I calculated the minimum direct gaps of 17 crystals of three elements with PW91, using ABINIT 10.8.3, and the values are collected in the table below. Before these calculations I had relaxed the crystal structures with PBEsol. The mean atomic mass I list is simply worked out from the formula of each crystal.

| crystal | minimum direct gap (eV) | mean atomic mass (u) |
|---|---|---|
| Li8HfO6 (R-3) | 5.786 | 22.00 |
| LuAl3O6 (R3) | 5.296 | 35.19 |
| Li7TaO6 (R3) | 4.751 | 23.25 |
| YTaO4 (P2/c) | 4.486 | 55.64 |
| ZrHfO4 (P-4m2) | 4.393 | 55.62 |
| ZrGeO4 (I-4m2) | 3.387 | 37.98 |
| ScTaO4 (P-4m2) | 3.023 | 48.32 |
| PbZrO3 (Amm2) | 2.937 | 69.28 |
| YTaO4 (P-4m2) | 2.912 | 55.64 |
| ZrTiO4 (I-4m2) | 2.622 | 33.85 |
| HfWO5 (Pmc2_1) | 2.562 | 63.19 |
| Li7BiO6 (R3) | 2.307 | 25.25 |
| SnPbO3 (P4mm) | 2.150 | 74.78 |
| LiBiO3 (R-3) | 1.434 | 52.78 |
| ZrHfS4 (Pmmn) | 0.772 | 66.33 |
| HgPb3S4 (R-3m) | 0.565 | 118.80 |
| ZrHfSe4 (P-4m2) | 0.354 | 97.60 |

The spread in minimum direct gap is set by Li8HfO6, at 5.786 eV, and ZrHfSe4, at 0.354 eV. Where the minimum direct gap is larger, the mean atomic mass is mostly lower. An exception I noticed is YTaO4 (P2/c): its minimum direct gap of 4.486 eV is above the 2.307 eV of Li7BiO6, but its mean atomic mass, 55.64 u, is higher than the 25.25 u I get for Li7BiO6. For the 14 crystals that contain oxygen I get a mean minimum direct gap of 3.432 eV, against 0.564 eV for all the others.